The table lists the electron affinity and surface energy of 20 films with (110) faces, as calculated with PBEsol in the unnamed plane-wave code.

```json
[
  {"crystal": "WSnO4(110)", "crystal structure": "I4_1md", "film": "4.8 Å", "electron affinity (eV)": 2.8, "surface energy (J/m²)": -0.137},
  {"crystal": "Cu4SeO(110)", "crystal structure": "P-43m", "film": "13.2 Å", "electron affinity (eV)": 4.8, "surface energy (J/m²)": 0.122},
  {"crystal": "CdTe(110)", "crystal structure": "zinc blende", "film": "13.8 Å", "electron affinity (eV)": 4.0, "surface energy (J/m²)": 0.271},
  {"crystal": "AgCl(110)", "crystal structure": "rock salt", "film": "15.4 Å", "electron affinity (eV)": 4.7, "surface energy (J/m²)": 0.376},
  {"crystal": "Cu2SiS3(110)", "crystal structure": "Cmc2_1", "film": "10.9 Å", "electron affinity (eV)": 4.3, "surface energy (J/m²)": 0.450},
  {"crystal": "Ti3Pb2O8(110)", "crystal structure": "C2/m", "film": "10.6 Å", "electron affinity (eV)": 3.2, "surface energy (J/m²)": 0.563},
  {"crystal": "Ba4P2O(110)", "crystal structure": "Cmce", "film": "9.7 Å", "electron affinity (eV)": 1.5, "surface energy (J/m²)": 0.574},
  {"crystal": "Mg2V2O7(110)", "crystal structure": "C2/m", "film": "5.0 Å", "electron affinity (eV)": 4.7, "surface energy (J/m²)": 0.619},
  {"crystal": "In2PN(110)", "crystal structure": "Pmc2_1", "film": "10.0 Å", "electron affinity (eV)": 4.6, "surface energy (J/m²)": 0.687},
  {"crystal": "Ba2Sn3O8(110)", "crystal structure": "C2/m", "film": "17.1 Å", "electron affinity (eV)": 3.0, "surface energy (J/m²)": 0.805},
  {"crystal": "CdSiP2(110)", "crystal structure": "I-42d", "film": "10.0 Å", "electron affinity (eV)": 4.5, "surface energy (J/m²)": 0.810},
  {"crystal": "SnPbO3(110)", "crystal structure": "Cmcm", "film": "12.4 Å", "electron affinity (eV)": 3.9, "surface energy (J/m²)": 0.868},
  {"crystal": "LaNbO4(110)", "crystal structure": "C2/c", "film": "14.6 Å", "electron affinity (eV)": 1.4, "surface energy (J/m²)": 0.982},
  {"crystal": "AlP(110)", "crystal structure": "zinc blende", "film": "11.6 Å", "electron affinity (eV)": 4.6, "surface energy (J/m²)": 0.995},
  {"crystal": "BeSnP2(110)", "crystal structure": "I-42d", "film": "9.5 Å", "electron affinity (eV)": 4.9, "surface energy (J/m²)": 1.011},
  {"crystal": "ScInN2(110)", "crystal structure": "P4/mmm", "film": "4.5 Å", "electron affinity (eV)": 3.8, "surface energy (J/m²)": 1.028},
  {"crystal": "GeO2(110)", "crystal structure": "rutile", "film": "15.6 Å", "electron affinity (eV)": 6.4, "surface energy (J/m²)": 1.061},
  {"crystal": "ScAlN2(110)", "crystal structure": "P4/mmm", "film": "19.3 Å", "electron affinity (eV)": 2.7, "surface energy (J/m²)": 1.143},
  {"crystal": "HfO2(110)", "crystal structure": "P2_1/c", "film": "3.6 Å", "electron affinity (eV)": 2.6, "surface energy (J/m²)": 1.202},
  {"crystal": "HfNF(110)", "crystal structure": "half-Heusler", "film": "5.4 Å", "electron affinity (eV)": 2.3, "surface energy (J/m²)": 1.300}
]
```

HfNF(110) has the highest surface energy of the table, 1.300 J/m², and WSnO4(110) the lowest, −0.137 J/m². No systematic connection between the electron affinity and the surface energy can be made out from the values listed.